Each row of the table is one of 10 nitrogen interstitials in crystals that contain carbon, and the columns give its density of states near the Fermi level and defect formation energy. The numbers were calculated in CP2K 2026.2 with PBE.

```
crystal    crystal structure                            defect  DOS within 0.4 eV of the Fermi level (states/eV per atom)  defect formation energy (eV)
Ta6C2N                  P312  N interstitial, cell of 28 atoms                                                       0.37                         −0.78
W2C                     Pbcn  N interstitial, cell of 25 atoms                                                       0.51                          1.07
Zr3CN2                  C2/m  N interstitial, cell of 25 atoms                                                       0.26                          2.60
HfC                rock salt  N interstitial, cell of 33 atoms                                                       0.18                          3.13
Hf7TiC4N4               Pmm2  N interstitial, cell of 33 atoms                                                       0.23                          3.17
ZrTaC2                  R-3m  N interstitial, cell of 29 atoms                                                       0.27                          3.41
NbC                rock salt  N interstitial, cell of 33 atoms                                                       0.33                          3.59
TiTaNbC3                P3m1  N interstitial, cell of 25 atoms                                                       0.31                          3.66
TaNbC2                  R-3m  N interstitial, cell of 33 atoms                                                       0.31                          3.73
TaC                rock salt  N interstitial, cell of 33 atoms                                                       0.29                          3.81
```

In this table the density of states near the Fermi level and the defect formation energy show no clear relation. The N interstitial in TaC has the highest defect formation energy in the table, at 3.81 eV. The lowest defect formation energy belongs to the N interstitial in Ta6C2N, at −0.78 eV. The defects are neutral. Their energies are given for atoms exchanged with the pure elements.